Here are 16 crystals of space group P3m1 with their Fermi velocity and density of states near the Fermi level. None of these numbers were measured. They come from rSCAN calculations run in VASP. The crystal structures were relaxed beforehand with a different method, PBEsol. The mean atomic mass is bookkeeping. It follows from the formula of each crystal.

| crystal | mean Fermi velocity (×10⁵ m/s) | DOS within 0.2 eV of the Fermi level (states/eV per atom) | mean atomic mass (u) |
|---|---|---|---|
| HfWN2 | 2.3 | 0.2 | 98 |
| HfWCN | 3.7 | 0.4 | 97 |
| TaNbC | 3.6 | 0.2 | 95 |
| SiSnPbC | 8.4 | 0.3 | 92 |
| HfSiSnC | 3.0 | 0.5 | 84 |
| CuBiS2 | 3.9 | 0.5 | 84 |
| CoRh | 3.2 | 1.2 | 81 |
| Co2RhRu | 3.6 | 1.0 | 80 |
| TaNbN2 | 3.4 | 0.2 | 75 |
| HfMoCN | 3.6 | 0.3 | 75 |
| ZrSiGe2 | 2.2 | 0.3 | 66 |
| VWN2 | 2.5 | 0.6 | 66 |
| TiWN2 | 2.8 | 0.2 | 65 |
| HfCrCN | 3.2 | 0.4 | 64 |
| VSiSnC | 3.4 | 0.3 | 52 |
| InPN2 | 5.0 | 0.2 | 43 |

The Fermi velocity ranges from 2.2 ×10⁵ m/s for ZrSiGe2 up to 8.4 ×10⁵ m/s for SiSnPbC. Knowing the Fermi velocity of a crystal in this table tells you little about its mean atomic mass.

Keep in mind that a calculated crystal is not always a real one. These results do not show whether each can be made, and some exist only on paper.